Table of density of states near the Fermi level, maximum atomic spin moment and degree of spin polarisation near the Fermi level for crystals that contain manganese

The table lists the calculated density of states near the Fermi level, maximum atomic spin moment and degree of spin polarisation near the Fermi level of 7 crystals that contain manganese, obtained with PW91 in GPAW. Before these calculations, the structures were relaxed with PBEsol. The column for mean atomic mass reflects the formula alone, not the calculations.

| crystal | structure | mean atomic mass (u) | DOS within 0.2 eV of the Fermi level (states/eV per atom) | max. spin moment of an atom (μB) | degree of spin polarisation (%) |
|---|---|---|---|---|---|
| MnNi3 | Cu3Au type | 57.75 | 1.11 | 3.0 | 12.23 |
| Mn2Pt2SnSb | R3m | 123.42 | 0.41 | 3.6 | 24.50 |
| VMnO4 | Cmmm | 28.31 | 0.47 | 2.6 | 20.00 |
| MnFePd3Pt3 | Amm2 | 126.91 | 0.75 | 3.7 | 3.26 |
| NbMn2RuO6 | R3 | 39.98 | 0.37 | 4.2 | 99.87 |
| MnFeNi3Pd3 | Amm2 | 75.77 | 0.67 | 3.5 | 44.86 |
| Mn2Cu3 | C2/m | 60.10 | 0.74 | 2.9 | 23.00 |

Degree of spin polarisation near the Fermi level and density of states near the Fermi level tend to move in opposite directions, a higher degree of spin polarisation near the Fermi level mostly going with a lower density of states near the Fermi level. The tendency does not hold for MnNi3 and MnFePd3Pt3: the degree of spin polarisation near the Fermi level of MnNi3 is higher (12.23 % against 3.26 %), while its density of states near the Fermi level is higher (1.11 states/eV per atom against 0.75 states/eV per atom). MnFePd3Pt3 has the lowest degree of spin polarisation near the Fermi level (3.26 %), and NbMn2RuO6 the highest (99.87 %).